The table lists the density of states near the Fermi level, change in volume per atom, substitution energy and distance to the site's neighbours of 13 bismuth-doped crystals. All values were calculated with PBE in the unnamed plane-wave code.

| crystal | crystal structure | defect | DOS within 0.4 eV of the Fermi level (states/eV per atom) | change in volume (%) | substitution energy (eV) | mean distance to neighbours (Å) |
|---|---|---|---|---|---|---|
| FeSb3 | Im-3 | Bi-doped, cell of 32 atoms | 0.73 | 0.60 | 0.37 | 2.6201 |
| GaSn | I-4m2 | Bi-doped, cell of 32 atoms | 0.50 | 0.66 | 0.00 | 3.0484 |
| Li3Ag3Sn2 | Pmm2 | Bi-doped, cell of 32 atoms | 0.27 | 1.23 | 0.08 | 3.0288 |
| Hf3TiN2 | Cc | Bi-doped, cell of 36 atoms | 0.53 | 1.96 | 3.80 | 2.6051 |
| Ta2Nb3C5 | R-3m | Bi-doped, cell of 40 atoms | 0.32 | 2.35 | 7.42 | 2.3660 |
| Zr7HfN8 | C2/m | Bi-doped, cell of 32 atoms | 0.35 | 2.37 | 7.19 | 2.4148 |
| TaMoCN | P3m1 | Bi-doped, cell of 32 atoms | 0.32 | 2.38 | 7.03 | 2.4444 |
| Si4GeSn3 | Cm | Bi-doped, cell of 32 atoms | 0.14 | 2.43 | 0.88 | 2.8072 |
| NbN | NiAs type | Bi-doped, cell of 36 atoms | 0.25 | 2.66 | 6.35 | 2.4259 |
| SiGe6C | P3m1 | Bi-doped, cell of 32 atoms | 0.14 | 3.03 | 1.41 | 2.6610 |
| Ta3CN2 | Amm2 | Bi-doped, cell of 36 atoms | 0.27 | 3.25 | 7.96 | 2.4102 |
| BaSrSi4 | P-3m1 | Bi-doped, cell of 24 atoms | 0.28 | 3.94 | 0.74 | 2.7722 |
| CoSi2 | fluorite | Bi-doped, cell of 24 atoms | 0.35 | 5.12 | 3.19 | 2.4834 |

In most cases, the crystal with the higher substitution energy has the smaller distance to the site's neighbours. Compare Bi-doped Si4GeSn3 with Bi-doped FeSb3. The substitution energy is higher for Bi-doped Si4GeSn3 (0.88 eV against 0.37 eV). The distance to the site's neighbours is larger for Bi-doped Si4GeSn3 (2.8072 Å against 2.6201 Å). This runs against the tendency. 3 crystals in the table contain tantalum. Their mean substitution energy is 7.47 eV. The mean for the other crystals is 2.40 eV. Bi-doped Ta3CN2 has the highest substitution energy in the table, at 7.96 eV. Bi-doped GaSn has the lowest, at 0.00 eV. We consider neutral defects only. Each energy assumes that atoms are exchanged with the pure elements.